The band gap, mean nearest-neighbour distance and surface energy were calculated for 13 films with (11-20) faces. The method is PBE. The program is VASP.

```
crystal          crystal structure   film  band gap (eV)  mean nearest-neighbour distance (Å)  surface energy (J/m²)
SrMg2Bi2(11-20)              P-3m1  9.7 Å            0.7                               3.0139                    0.5
Cd3TeSe2(11-20)               P3m1  4.5 Å            1.9                               2.6407                    0.2
In2SbP(11-20)                 P3m1  6.7 Å            0.7                               2.6362                    0.3
SrZn2As2(11-20)              P-3m1  8.5 Å            0.8                               2.6263                    0.5
Al3SbAs2(11-20)               P3m1  6.3 Å            0.2                               2.5054                    0.6
Cu2Au(11-20)             CdI2 type  5.6 Å            0.0                               2.5010                    1.1
AlNiCu2(11-20)                P3m1  8.0 Å            0.0                               2.4343                    1.4
FeCo(11-20)                WC type  7.5 Å            0.0                               2.4126                    2.0
InN(11-20)                wurtzite  3.6 Å            1.1                               2.0743                    1.1
Ga2PN(11-20)                  P3m1  5.3 Å            1.0                               2.0238                    0.5
ScAlN2(11-20)                 R-3m  9.2 Å            1.0                               1.9957                    2.5
Mg3ZnO4(11-20)                P3m1  6.6 Å            2.3                               1.9272                    1.2
Al2O3(11-20)                   R-3  4.8 Å            3.4                               1.7524                    1.3
```

Crystals with a higher surface energy mostly have a smaller mean nearest-neighbour distance. Cu2Au(11-20) is an exception. Its surface energy is higher than that of Ga2PN(11-20) (1.1 J/m² against 0.5 J/m²). But its mean nearest-neighbour distance is larger: 2.5010 Å against 2.0238 Å. Compare also FeCo(11-20) with Mg3ZnO4(11-20). FeCo(11-20) has the higher surface energy of the two (2.0 J/m² and 1.2 J/m²). Even so, the mean nearest-neighbour distance of FeCo(11-20) is larger: 2.4126 Å, against 1.9272 Å for Mg3ZnO4(11-20). Among the crystals, 4 contain aluminium. On average, their surface energy is 1.4 J/m². The remaining crystals average 0.8 J/m². The largest value of the surface energy is 2.5 J/m², for ScAlN2(11-20). The smallest is 0.2 J/m², for Cd3TeSe2(11-20).